For 8 films with (110) faces, the electron affinity, ionisation energy, minimum direct gap and surface energy given below were calculated with LDA using the unnamed plane-wave code.

```
crystal       crystal structure    film  electron affinity (eV)  ionisation energy (eV)  minimum direct gap (eV)  surface energy (J/m²)
CaF2(110)              fluorite  15.1 Å                   1.070                     7.0                     5.96                   0.81
SiS2(110)                 I-42d   5.7 Å                   4.730                     6.8                     2.08                   0.83
GaSb(110)           zinc blende   4.3 Å                   4.104                     5.0                     1.23                   0.55
AlN(110)            zinc blende  13.8 Å                   3.151                     5.9                     2.78                   2.61
PbTe(110)             rock salt   4.5 Å                   3.870                     4.8                     1.12                   0.33
AlAgTe2(110)              I-42d  11.0 Å                   4.185                     5.5                     1.49                   0.41
K3Sb(110)                 Fm-3m   8.7 Å                   2.890                     3.1                     0.29                   0.36
InSb(110)           zinc blende   9.1 Å                   4.058                     4.7                     0.79                   0.51
```

A higher surface energy tends to go with a larger minimum direct gap, although not in every case. One departure from the trend concerns SiS2(110) and CaF2(110). The surface energy is 0.83 J/m² for SiS2(110) and 0.81 J/m² for CaF2(110), while the minimum direct gap is 2.08 eV and 5.96 eV respectively, so the minimum direct gap of SiS2(110) is smaller. AlN(110) shows the highest surface energy in the table (2.61 J/m²), while PbTe(110) shows the lowest surface energy (0.33 J/m²).